**Computed density and volume per atom of crystals of space group P3m1 that contain oxygen**

The density and volume per atom of 11 crystals of space group P3m1 that contain oxygen were calculated with PBE in VASP and are gathered in the table that follows. Unlike the other columns, the mean atomic mass comes from the formula alone and not from the calculations.

| crystal | density (g/cm³) | mean atomic mass (u) | volume per atom (Å³) |
|---|---|---|---|
| Sn2PbO2 | 6.9 | 95 | 22.9 |
| HfSi3O8 | 2.7 | 33 | 20.0 |
| LiAl4O | 2.2 | 22 | 16.6 |
| W2O | 14.3 | 128 | 14.9 |
| Zn4SeO3 | 5.4 | 49 | 14.8 |
| Zn5O2 | 6.0 | 51 | 14.3 |
| Zn4BeO | 5.6 | 48 | 14.1 |
| Zn5O3 | 5.7 | 47 | 13.7 |
| Ga2SnO4 | 5.8 | 46 | 13.2 |
| Li2AlO | 1.8 | 14 | 12.9 |
| ZnBe2O3 | 4.2 | 22 | 8.7 |

The density ranges from 1.8 g/cm³ for Li2AlO to 14.3 g/cm³ for W2O. As a rule, though with exceptions, a crystal whose density is higher also has a higher mean atomic mass. Among the crystals that break the pattern are Ga2SnO4 and Zn4SeO3, where a higher density for Ga2SnO4 (5.8 g/cm³ against 5.4 g/cm³) goes with a lower mean atomic mass (46 u against 49 u). Although the atoms of Zn4SeO3 are heavier, it is the less dense of the two because they take up more room, with a volume per atom of 14.8 Å³ against 13.2 Å³ for Ga2SnO4.